None of the numbers in this table were measured. They are the minimum direct gap, electron affinity and ionisation energy of 11 films that contain arsenic, computed with HSE06 in VASP. These calculations start from structures that had already been relaxed, using PBEsol rather than the method applied here.

| crystal | crystal structure | film | minimum direct gap (eV) | electron affinity (eV) | ionisation energy (eV) |
|---|---|---|---|---|---|
| NaAsF6(001) | Fm-3m | 8.1 Å | 7.72 | 3.99 | 11.7 |
| AlGaSbAs(11-20) | R3m | 6.3 Å | 0.79 | 4.72 | 5.3 |
| Al4GaAs5(100) | I-4 | 13.5 Å | 1.14 | 4.20 | 5.3 |
| Ga2InAs2P(11-20) | P3m1 | 6.1 Å | 1.28 | 4.55 | 5.5 |
| Al2SbAs(11-20) | R3m | 12.6 Å | 1.84 | 4.10 | 5.4 |
| RhAsTe(001) | P2_13 | 6.2 Å | 0.84 | 4.36 | 5.2 |
| Ga3Sb2As(100) | I-4m2 | 10.6 Å | 1.12 | 3.79 | 4.9 |
| Al2BAs3(010) | – | 11 Å, As at the surface | 1.49 | 3.84 | 5.1 |
| AsP(11-20) | – | 9 Å, As at the surface | 0.57 | 4.68 | 5.3 |
| GaInAsP(11-20) | R3m | 4.1 Å | 2.61 | 3.34 | 5.8 |
| Al4AsP3(11-20) | R3m | 5.9 Å | 0.96 | 5.01 | 6.0 |

There is a general tendency in the table for a larger minimum direct gap to go along with a smaller electron affinity. The tendency does not hold everywhere. Compared with Ga3Sb2As(100), Al2SbAs(11-20) has a larger minimum direct gap (1.84 eV against 1.12 eV) but a larger electron affinity (4.10 eV against 3.79 eV). Al4AsP3(11-20) and AsP(11-20) also go against the trend. Although Al4AsP3(11-20) has the larger minimum direct gap of the two (0.96 eV versus 0.57 eV), the electron affinity of Al4AsP3(11-20) is larger: 5.01 eV, compared with 4.68 eV for AsP(11-20).